This table covers 13 crystals that contain zirconium. Their Fermi velocity and maximum zone-centre phonon frequency without LO shift were calculated with PBE using VASP.

```
crystal   structure  mean Fermi velocity (×10⁵ m/s)  max. phonon at Γ, no LO shift (cm⁻¹)
ZrH        P4_2/mmc                             3.5                                1302.3
ZrNbN2        P-6m2                             4.2                                 626.4
ZrTaC          P3m1                             2.7                                 586.4
ZrWSi2        P-6m2                             4.0                                 449.6
ZrSi           Cmmm                             4.3                                 317.7
ZrAl        WC type                             3.5                                 295.2
ZrTiGe2      P4/mmm                             3.4                                 270.4
ZrTiGe2        Amm2                             3.7                                 265.9
ZrTaGe2        R-3m                             4.4                                 242.8
MgZrTlAg      F-43m                             4.1                                 195.2
Zr2HfGa     Heusler                             2.6                                 166.7
Zr2HfZn     Heusler                             2.9                                 160.5
ZrHf           Cmmm                             3.5                                  84.1
```

The Fermi velocity gives little guide to the maximum zone-centre phonon frequency without LO shift here. The maximum zone-centre phonon frequency without LO shift ranges from 84.1 cm⁻¹ for ZrHf to 1302.3 cm⁻¹ for ZrH. A mean maximum zone-centre phonon frequency without LO shift of 137.1 cm⁻¹ holds for the 3 crystals that contain hafnium. For the remaining crystals it is 455.2 cm⁻¹.